**Crystals that contain tin: formation energy, density and mean nearest-neighbour distance**

For 15 crystals that contain tin, the formation energy, density and mean nearest-neighbour distance were calculated with SevenNet-0 using SevenNet 0.13.0. The results are collected in the following table. The mean atomic mass in the table is not a calculated result but follows directly from the chemical formula.

```
crystal,formation energy (eV/atom),mean atomic mass (u),density (g/cm³),mean nearest-neighbour distance (Å)
Hf3SnO8 (Amm2),-3.03,65.2,9.42,2.0539
HfSnSe4 (P-4m2),-0.70,102.2,6.82,2.7442
SnSiO4 (P6_3),-2.08,35.1,2.90,1.6796
GeSnO4 (P2_1/m),-1.58,42.6,5.63,1.9456
SnF2 (P4_12_12),-2.26,52.2,4.49,2.1345
ZnCuSn2O6 (R3),-1.32,46.2,6.51,2.0479
GeSnO4 (Pnc2),-1.62,42.6,6.45,1.9172
Ti2GeSnO8 (P3),-2.28,34.6,2.41,1.7966
HfSnS4 (P-4m2),-0.81,70.9,5.54,2.5489
Rb2SnF6 (P-3m1),-2.73,44.8,4.08,2.2335
Ge2SnO6 (C2/c),-1.64,40.0,4.81,1.7915
GeSnO3 (Amm2),-1.27,47.9,5.66,1.9791
HfTiSnPbO6 (F-43m),-2.39,64.8,8.08,2.1657
Cu2HgSnO4 (I-42m),-0.68,63.8,7.42,2.0840
SnO2 (Pbca),-1.64,50.2,6.32,2.0759
```

The crystals HfSnSe4 and SnSiO4 mark the two ends of the range in mean nearest-neighbour distance, with 2.7442 Å and 1.6796 Å, respectively. The data suggest that mean atomic mass and mean nearest-neighbour distance are linked, in the sense that a larger mean nearest-neighbour distance is mostly found together with a higher mean atomic mass. The trend does not hold for all pairs. The mean atomic mass of Hf3SnO8 is higher than that of Rb2SnF6 (65.2 u against 44.8 u), but its mean nearest-neighbour distance is smaller (2.0539 Å against 2.2335 Å).